**Calculated maximum shift of a host atom and outward shift of the neighbours for point defects in crystals that contain boron**

The values of maximum shift of a host atom and outward shift of the neighbours shown here for 18 point defects in crystals that contain boron were obtained from calculations with MACE-MPA-0, run in MACE 0.3.16.

```
crystal,crystal structure,defect,max. shift of a host atom (Å),mean outward shift of neighbours (Å)
LaBN2,P-1,"B vacancy (site 1 of 3), cell of 23 atoms",0.76,-0.060
AlGaB4N6,Cm,"N vacancy (site 4 of 6), cell of 35 atoms",0.60,0.180
Al2RuB6,R-3m,"Al vacancy, cell of 35 atoms",0.42,0.083
Ga5BP6,P3m1,"B-on-Ga antisite (site 2 of 5), cell of 36 atoms",0.30,-0.270
Al2BP3,P3m1,"Al vacancy (site 1 of 2), cell of 23 atoms",0.27,-0.243
Lu2AlGaB8,Amm2,"Ga-on-Lu antisite, cell of 24 atoms",0.26,0.007
GaB5As6,Cm,"Ga-on-B antisite (site 4 of 5), cell of 36 atoms",0.26,0.233
Na3BN2,P2_1/c,"Na vacancy (11-fold site), cell of 23 atoms",0.25,0.048
Fe2B,I4/mcm,"B-on-Fe antisite, cell of 24 atoms",0.18,-0.021
BP,zinc blende,"P-on-B antisite, cell of 54 atoms",0.17,0.175
Ti3Co20B6,Fm-3m,"B-on-Co antisite (14-fold site), cell of 29 atoms",0.16,-0.052
RbMgBO3,P6_3/mmc,"Rb vacancy, cell of 35 atoms",0.16,-0.078
LaLuRh6B4,P6/mmm,"Rh vacancy, cell of 35 atoms",0.16,-0.024
NbBO4,I4_1/amd,"B vacancy, cell of 35 atoms",0.14,0.114
TaVBe2B2,P-6m2,"B vacancy, cell of 23 atoms",0.10,-0.065
Ta2BP,R-3m,"Ta vacancy, cell of 27 atoms",0.09,-0.002
TiFeB2,Pmn2_1,"B vacancy (9-fold site), cell of 31 atoms",0.09,0.030
CoNiB,Fmmm,"B vacancy, −2.4% biaxial strain in the (100) plane, cell of 23 atoms",0.03,-0.022
```

Within this set, there is no evident tendency linking outward shift of the neighbours with maximum shift of a host atom. Of all the entries, the Ga-on-B antisite in GaB5As6 reaches the largest outward shift of the neighbours and the B-on-Ga antisite in Ga5BP6 the smallest, with 0.233 Å and -0.270 Å respectively.